# Data: effective electron mass and band gap of crystals that contain strontium

Calculated effective electron mass and band gap of 6 crystals that contain strontium are given below. Method: LDA. Program: SIESTA. All crystal structures come from a prior relaxation with PBEsol. Mean atomic masses are taken from the formulas, not from the calculations.

\begin{tabular}{lrrrr}
\hline
crystal & structure & electron mass (mₑ) & band gap (eV) & mean atomic mass (u) \\
\hline
SrTiAl2O6 & P4/mmm & 0.834 & 0.37 & 28.5 \\
Sr2NbBiO6 & I4/m & 0.548 & 2.13 & 57.3 \\
SrHf2SnO6 & P4/mmm & 0.628 & 2.65 & 65.9 \\
Sr2SnO4 & Cmce & 0.395 & 2.78 & 51.1 \\
Ba2SrCaZr4O12 & I4/mmm & 0.474 & 3.09 & 48.0 \\
Ba2Sr2ZrHf3O12 & P4mm & 0.461 & 3.36 & 63.4 \\
\hline
\end{tabular}

Crystals with a larger band gap mostly have a smaller effective electron mass. Against the tendency: band gap 2.65 eV for SrHf2SnO6 and 2.13 eV for Sr2NbBiO6, effective electron mass 0.628 mₑ and 0.548 mₑ. The effective electron mass of SrHf2SnO6 is thus larger despite its larger band gap. The largest band gap belongs to Ba2Sr2ZrHf3O12, at 3.36 eV. The smallest belongs to SrTiAl2O6, at 0.37 eV.

LDA usually gives band gaps below measured values. Some of these crystals exist only on paper. The calculations do not show whether each can be made.